This table gives computed mean nearest-neighbour distance, elastic constant C44 and longitudinal speed of sound for 15 crystals of two elements. The calculations used PET-OMat-S+D3(BJ) as implemented in UPET.

| crystal | structure | mean nearest-neighbour distance (Å) | C44 (GPa) | longitudinal speed of sound (km/s) |
|---|---|---|---|---|
| BaSe | rock salt | 3.30 | 14 | 3.681 |
| BaCl2 | P-62m | 3.15 | 17 | 3.766 |
| CsF | rock salt | 3.02 | 8 | 2.869 |
| Mg3Bi2 | P-3m1 | 2.95 | 18 | 3.290 |
| InSb | zinc blende | 2.84 | 19 | 3.147 |
| InSb | wurtzite | 2.83 | 14 | 3.273 |
| GaSb | zinc blende | 2.65 | 40 | 4.029 |
| P2Se3 | R-3m | 2.55 | 15 | 3.649 |
| SrH2 | fluorite | 2.51 | 29 | 4.935 |
| AlAs | zinc blende | 2.46 | 52 | 5.822 |
| MgS | zinc blende | 2.44 | 28 | 6.329 |
| Li2S | antifluorite | 2.41 | 38 | 7.328 |
| GaP | R-3m | 2.29 | 41 | 5.803 |
| ScN | P6_3/mmc | 2.14 | 129 | 8.472 |
| BN | wurtzite | 1.56 | 329 | 15.970 |

In most cases, the crystals with a higher elastic constant C44 also have a higher longitudinal speed of sound. InSb (zinc blende) and BaSe form an exception. InSb (zinc blende) leads in elastic constant C44, with 19 GPa against 14 GPa. Its longitudinal speed of sound is lower nonetheless, with 3.147 km/s against 3.681 km/s. GaSb and MgS form one more exception. The higher elastic constant C44 belongs to GaSb (40 GPa, compared with 28 GPa for MgS). The longitudinal speed of sound of GaSb, at 4.029 km/s, is lower than the 6.329 km/s found for MgS. The elastic constant C44 spans from 8 GPa for CsF to 329 GPa for BN.